This table lists 8 point defects in crystals that contain nitrogen. For each one it gives the maximum shift of a host atom, defect formation energy and outward shift of the neighbours. All values were calculated with r2SCAN+rVV10 in the unnamed plane-wave code.

```
crystal,crystal structure,defect,max. shift of a host atom (Å),defect formation energy (eV),mean outward shift of neighbours (Å)
Sc2InN3,P-3m1,"In vacancy, cell of 47 atoms",0.11,5.7,0.10
AlIn3P3N,Amm2,"In vacancy (next to 2 N and 2 P), cell of 31 atoms",0.59,4.6,0.21
Sr6AlGaN6,P-6,"N vacancy (next to 1 Ga), cell of 27 atoms",0.27,1.8,-0.08
Y3Sc4N7,C2/m,"Y vacancy (site 2 of 2), cell of 41 atoms",0.17,9.2,0.16
Hf3ZnN,Cmcm,"Hf vacancy (14-fold site), cell of 29 atoms",0.16,3.8,0.05
YScInN3,P3m1,"In vacancy (site 2 of 2), cell of 35 atoms",0.14,6.0,0.12
Zr4HfC2N3,R3m,"Zr vacancy (site 1 of 4), cell of 29 atoms",0.13,5.4,0.11
AlGa6P4N3,R3m,"Al-on-Ga antisite (site 2 of 6), cell of 42 atoms",0.02,-0.4,0.00
```

Now compare the outward shift of the neighbours with the defect formation energy. A larger outward shift of the neighbours mostly comes with a higher defect formation energy. Here's an exception. The outward shift of the neighbours of the In vacancy in AlIn3P3N, 0.21 Å, is larger than the 0.10 Å of the In vacancy in Sc2InN3. Even so, the defect formation energy of the In vacancy in AlIn3P3N is lower: 4.6 eV, where the In vacancy in Sc2InN3 has 5.7 eV.

We treat neutral defects only. Atoms are exchanged with the pure elements when we compute the energies.